Below are the layer spacing, energy above the bulk and minimum direct gap of 11 sheets that contain selenium. None of these numbers comes from experiment. They were all calculated in the unnamed plane-wave code at the rVV10 level.

| crystal | form | layer spacing (Å) | energy above the bulk (J/m²) | minimum direct gap (eV) |
|---|---|---|---|---|
| AlIn3Se4 | 4 layers | 4.7472 | 0.46 | 1.30 |
| SbSe2 | 2 layers | 5.0652 | 0.50 | 1.04 |
| Ge3SnSe2S2 | 2 layers | 5.6966 | 0.58 | 1.28 |
| GeSnSe2 | 2 layers | 5.7521 | 0.55 | 0.95 |
| MoSe2 | 3 layers | 6.5736 | 0.47 | 1.34 |
| WSe2 | 5 layers | 6.6168 | 0.48 | 1.44 |
| GaAsP2Se6 | 4 layers | 6.6600 | 0.34 | 0.84 |
| ScSiSe3 | 2 layers | 6.6655 | 0.36 | 1.36 |
| MoTeSe | 3 layers | 7.0076 | 0.44 | 1.04 |
| GaInSe2 | 2 layers | 8.2149 | 0.34 | 0.80 |
| BiSb5Te6Se3 | 2 layers | 10.1561 | 0.41 | 0.46 |

A rough rule holds in this set. A higher energy above the bulk tends to come with a smaller layer spacing. Treat it as a tendency only. Here is a case that breaks the rule. GeSnSe2 has an energy above the bulk of 0.55 J/m², AlIn3Se4 one of 0.46 J/m². So the energy above the bulk is higher for GeSnSe2. Its layer spacing is 5.7521 Å, though, and that is larger than 4.7472 Å for AlIn3Se4.